We calculate the lattice parameter c and elastic constant C11 of 8 crystals of space group P-3m1 that contain sulfur with PBE in the unnamed plane-wave code and collect the values in the table below.

```
crystal      c (Å)  C11 (GPa)
Cd2PbSe2S  10.1031         88
Hg2PbSe2S  10.0742         78
Pb3Te2S    11.0541         74
Mg2PbSe2S  10.0022         93
Eu3Te2S    11.0028         71
SnPb2S3    10.3186         91
Zn2PbSe2S   9.8167         91
Ge3TeS2     9.7235        112
```

The lattice parameter c and the elastic constant C11 largely move in opposite directions. Compare SnPb2S3 with Hg2PbSe2S: SnPb2S3 has the larger lattice parameter c (10.3186 Å versus 10.0742 Å) but the higher elastic constant C11 (91 GPa versus 78 GPa).

The elastic constant C11 ranges from 71 GPa for Eu3Te2S to 112 GPa for Ge3TeS2. The series Zn2PbSe2S 91 GPa, Cd2PbSe2S 88 GPa, Hg2PbSe2S 78 GPa replaces one element by the next heavier member of its group, and the elastic constant C11 decreases each time.